This table contains the change in volume per atom and distance to the site's neighbours of 12 point defects in crystals that contain nitrogen. All values were obtained from calculations with PET-MAD-S 1.6+D3(BJ) in UPET.

| crystal | crystal structure | defect | change in volume (%) | mean distance to neighbours (Å) |
|---|---|---|---|---|
| Ta3NbN4 | Cmm2 | 12.5% S | 5.71 | 2.3395 |
| Y2ScGaN4 | R3m | Ba-doped, cell of 32 atoms | 3.92 | 2.5827 |
| Y2Sc3N5 | Immm | 20% C | 2.57 | 2.3552 |
| Ga2In5N7 | R3m | 20% Ge | −3.13 | 1.9930 |
| Ga2In2AsPN2 | Pm | O-doped, cell of 24 atoms | 0.93 | 1.9609 |
| Al2InN3 | Cmc2_1 | Sn-doped, cell of 24 atoms | 3.18 | 2.0527 |
| Al2PN | P3m1 | Hg-doped, cell of 36 atoms | 1.94 | 2.4240 |
| Sc2InN3 | Immm | 10% Zr | 0.81 | 2.2339 |
| HfIN | R-3m | Zr-doped, cell of 24 atoms | 0.29 | 2.1792 |
| SiGe5N8 | Pm | 6.25% O | 0.14 | 1.8833 |
| Si3Ge3N8 | Pm | 6.25% O | 0.15 | 1.8587 |
| Ga3AlN4 | Cm | 8.33% Zn | 0.42 | 1.9880 |

A tendency can be observed for the change in volume per atom to be larger in crystals whose distance to the site's neighbours is larger, though not without exceptions. Compared with O-doped Ga2In2AsPN2, Zr-doped HfIN has the larger distance to the site's neighbours (2.1792 Å against 1.9609 Å) and nevertheless the smaller change in volume per atom (0.29 % against 0.93 %), contrary to the tendency.